This table collects calculated density and volume per atom for 9 crystals that contain bismuth, obtained with PBEsol+D3 in GPAW.

\begin{tabular}{lrrr}
\hline
crystal & structure & density (g/cm³) & volume per atom (Å³) \\
\hline
AlBiS3 & R3c & 5.358 & 20.6 \\
GaBiS3 & R3c & 5.810 & 21.4 \\
Li2Mg2BiAs & P-4m2 & 4.392 & 21.8 \\
Bi2S3 & R-3m & 6.970 & 24.5 \\
LiMgBi & half-Heusler & 5.328 & 25.0 \\
BiAsTeSe2 & R3m & 7.377 & 25.6 \\
Bi2Se3 & R-3m & 8.033 & 27.1 \\
BiSbTe2Se & R3m & 7.463 & 29.6 \\
Bi2Te3 & R-3m & 8.198 & 32.4 \\
\hline
\end{tabular}

The largest volume per atom in the table belongs to Bi2Te3 (32.4 Å³), the smallest to AlBiS3 (20.6 Å³). Where the density is higher, the volume per atom is usually larger too. AlBiS3 has a higher density than Li2Mg2BiAs (5.358 g/cm³ against 4.392 g/cm³), yet its volume per atom is smaller: 20.6 Å³ against 21.8 Å³. Density equals the mean atomic mass divided by the volume per atom. With mass in u and volume in Å³, multiplying the ratio by 1.6605 gives g/cm³. Averaged over the 3 crystals that contain tellurium, the volume per atom is 29.2 Å³, compared with 23.4 Å³ for the rest.